This table collects calculated effective hole mass, density and band gap for 15 crystals that contain titanium, obtained with PBEsol as implemented in VASP.

```
crystal,structure,hole mass (mₑ),density (g/cm³),band gap (eV)
PbTiO3,Amm2,0.45,8.15,1.86
ZrHf2TiS8,I-4,0.48,5.30,0.64
ZrTi2Pb3O9,P4mm,0.50,8.04,1.61
Ti2SnPb3O9,P4mm,0.57,8.42,1.62
TiRhAs,half-Heusler,0.59,7.59,0.81
HfTiPb2O6,R3m,0.59,9.34,2.51
Ti4Co3IrSb4,P-43m,0.72,8.48,0.81
ZrTi3Ni4Sn4,P-43m,0.85,7.54,0.45
HfTiSe2S2,C2,0.90,4.52,1.29
SrCaTi2O6,Amm2,1.22,4.54,2.04
TiGeO4,Pmn2_1,1.66,5.15,1.61
HfTi2SiO8,P2/m,1.81,5.83,1.64
TiGe2SnO6,R3m,2.05,5.28,1.49
TiSi2O6,C222,2.10,2.34,4.21
Mg2TiO4,P-3m1,2.51,3.37,4.40
```

On the whole, the density runs against the effective hole mass, with a larger effective hole mass usually accompanied by a lower density. This does not hold for Ti4Co3IrSb4 and ZrHf2TiS8. The effective hole mass of Ti4Co3IrSb4 is larger (0.72 mₑ against 0.48 mₑ), while its density is higher (8.48 g/cm³ against 5.30 g/cm³). The 4 crystals that contain lead have a mean effective hole mass of 0.53 mₑ, while the others average 1.35 mₑ. For effective hole mass, the extremes are Mg2TiO4 with 2.51 mₑ and PbTiO3 with 0.45 mₑ.